Calculations with r2SCAN in VASP gave the elastic constant C12, longitudinal speed of sound and elastic constant C11 of 13 crystals of space group P6_3/mmc shown in the table.

```
crystal  C12 (GPa)  longitudinal speed of sound (km/s)  C11 (GPa)
C             95.5                                18.4    1225.17
MoB2         183.7                                 9.4     532.25
MoN2         191.8                                 9.4     545.82
Ti3AlC2       79.8                                 9.1     377.52
WN2          207.4                                 7.6     618.60
TiAs          75.8                                 6.3     202.72
SrGa2P2       31.6                                 5.7     142.24
Pd           194.8                                 4.3     220.94
Sn            28.5                                 3.7      80.07
Ag            90.7                                 3.7     140.35
KHgSb         30.1                                 2.8      77.37
La            18.1                                 2.6      43.98
CsHgSb        27.1                                 2.6      56.10
```

A higher elastic constant C11 mostly goes with a higher longitudinal speed of sound. The tendency does not hold for WN2 compared with MoB2. Although WN2 has the higher elastic constant C11 (618.60 GPa, against 532.25 GPa for MoB2), its longitudinal speed of sound of 7.6 km/s is lower than the 9.4 km/s of MoB2.